## Work function, density of states near the Fermi level and surface energy of films with (100) faces

Listed below are the work function, density of states near the Fermi level and surface energy of 13 films with (100) faces, as calculated with PBE in VASP.

| crystal | crystal structure | film | work function (eV) | DOS within 0.2 eV of the Fermi level (states/eV per atom) | surface energy (J/m²) |
|---|---|---|---|---|---|
| W2Mo(100) | C2/m | 14.3 Å | 4.0 | 0.79 | 3.616 |
| Ni4ReMo(100) | C2/m | 3.8 Å | 5.1 | 2.19 | 2.549 |
| Zr2Ti2NbN5(100) | C2/m | 13.6 Å | 4.1 | 0.48 | 2.494 |
| TiMo(100) | Cmmm | 14.3 Å | 3.7 | 1.33 | 2.430 |
| AlNiCu(100) | Imm2 | 9.7 Å | 4.3 | 0.50 | 1.815 |
| TiAl3(100) | I4/mmm | 7.8 Å | 4.4 | 0.63 | 1.699 |
| FePd3(100) | Pmmn | 4.4 Å | 5.0 | 0.98 | 1.408 |
| Ti4O5(100) | I4/m | 10.0 Å | 2.5 | 0.38 | 1.197 |
| TiVO4(100) | Pmn2_1 | 8.7 Å | 4.5 | 0.25 | 0.970 |
| LaPdRuSn2(100) | I-4m2 | 4.5 Å | 4.0 | 0.58 | 0.831 |
| AlCu(100) | C2/m | 8.6 Å | 4.4 | 0.30 | 0.822 |
| Au5Pt(100) | C2/m | 21.2 Å | 5.2 | 0.37 | 0.777 |
| Ge2Sn3(100) | P4/mbm | 12.0 Å | 4.1 | 0.45 | 0.321 |

The highest density of states near the Fermi level in the table belongs to Ni4ReMo(100), with 2.19 states/eV per atom, and the lowest to TiVO4(100), with 0.25 states/eV per atom. On the whole, a higher density of states near the Fermi level tends to come with a higher surface energy. An exception: FePd3(100) has a density of states near the Fermi level of 0.98 states/eV per atom and Zr2Ti2NbN5(100) one of 0.48 states/eV per atom, so the density of states near the Fermi level of FePd3(100) is higher. Even so, the surface energy of FePd3(100) (1.408 J/m²) is lower than that of Zr2Ti2NbN5(100) (2.494 J/m²). Averaged over the 3 crystals that contain molybdenum, the density of states near the Fermi level is 1.44 states/eV per atom. For the remaining crystals the mean is 0.49 states/eV per atom.